## A survey of density and volume per atom in crystals of two elements

Using MACE with MACE-MPA-0, the density and volume per atom were calculated for 13 crystals of two elements, and the results are gathered in the table. Note on the columns: the mean atomic mass is derived from the formula, not from the calculations.

```json
[
  {"crystal": "Mo2C (Pnnm)", "density (g/cm³)": 9.14, "mean atomic mass (u)": 68, "volume per atom (Å³)": 12.3},
  {"crystal": "In3Sb (Pmm2)", "density (g/cm³)": 6.97, "mean atomic mass (u)": 117, "volume per atom (Å³)": 27.8},
  {"crystal": "BaMg2 (P6_3/mmc)", "density (g/cm³)": 3.05, "mean atomic mass (u)": 62, "volume per atom (Å³)": 33.7},
  {"crystal": "GeO2 (Fd-3m)", "density (g/cm³)": 2.71, "mean atomic mass (u)": 35, "volume per atom (Å³)": 21.4},
  {"crystal": "Fe2Ni (CdI2 type)", "density (g/cm³)": 8.10, "mean atomic mass (u)": 57, "volume per atom (Å³)": 11.6},
  {"crystal": "Ca3In (Fm-3m)", "density (g/cm³)": 3.06, "mean atomic mass (u)": 59, "volume per atom (Å³)": 31.9},
  {"crystal": "TiGe (Pnma)", "density (g/cm³)": 6.24, "mean atomic mass (u)": 60, "volume per atom (Å³)": 16.0},
  {"crystal": "CoAu3 (Cu3Au type)", "density (g/cm³)": 16.30, "mean atomic mass (u)": 162, "volume per atom (Å³)": 16.6},
  {"crystal": "TiTe2 (CdI2 type)", "density (g/cm³)": 6.02, "mean atomic mass (u)": 101, "volume per atom (Å³)": 27.9},
  {"crystal": "Ni3Te2 (P2_1/m)", "density (g/cm³)": 8.19, "mean atomic mass (u)": 86, "volume per atom (Å³)": 17.5},
  {"crystal": "Al3Pt (R-3m)", "density (g/cm³)": 7.16, "mean atomic mass (u)": 69, "volume per atom (Å³)": 16.0},
  {"crystal": "NbP (NiAs type)", "density (g/cm³)": 6.52, "mean atomic mass (u)": 62, "volume per atom (Å³)": 15.8},
  {"crystal": "Si3Sn (P3)", "density (g/cm³)": 3.53, "mean atomic mass (u)": 51, "volume per atom (Å³)": 23.9}
]
```

- In this set the volume per atom and the density pull in opposite directions: where the volume per atom is larger, the density is mostly lower.
- Still, there are departures from the trend, such as Ni3Te2 and NbP. Here Ni3Te2 has the larger volume per atom, at 17.5 Å³ against 15.8 Å³, while its density is higher, at 8.19 g/cm³ against 6.52 g/cm³.
- Comparing Ni3Te2 with NbP, the first has the larger volume per atom and yet the higher density. This is entirely down to its heavier atoms, with a mean atomic mass of 86 u against 62 u, since density is mean atomic mass over volume per atom.
- The highest density in the table belongs to CoAu3 (16.30 g/cm³), and the lowest to GeO2 (2.71 g/cm³).